### Effective hole mass, effective electron mass and formation energy for a set of crystals of space group Imm2

The table below lists the effective hole mass, effective electron mass and formation energy of 8 crystals of space group Imm2, all calculated with LDA in GPAW.

| crystal | hole mass (mₑ) | electron mass (mₑ) | formation energy (eV/atom) |
|---|---|---|---|
| Ba2SrCaTi4O12 | 1.173 | 0.592 | -3.49 |
| MgZn2O3 | 0.687 | 0.239 | -2.11 |
| Sc3AlInN5 | 0.497 | 0.316 | -1.61 |
| MgZn2S3 | 0.437 | 0.197 | -1.10 |
| MgZn2Se3 | 0.294 | 0.123 | -0.85 |
| MgZn2Te3 | 0.244 | 0.113 | -0.53 |
| Pb4Se3S | 0.202 | 0.215 | -0.40 |
| Li2Bi2Se3S | 0.115 | 0.090 | -0.73 |

A larger effective hole mass generally goes along with a larger effective electron mass in this set. An example of an exception is provided by MgZn2Se3 and Pb4Se3S. The effective hole mass is larger for MgZn2Se3 (0.294 mₑ) than for Pb4Se3S (0.202 mₑ), but the effective electron mass is smaller for MgZn2Se3, at 0.123 mₑ against 0.215 mₑ. Of all entries, Ba2SrCaTi4O12 shows the largest effective electron mass and Li2Bi2Se3S the smallest. Calculations of this kind do not show whether all of these crystals can be made, and some of them exist only on paper.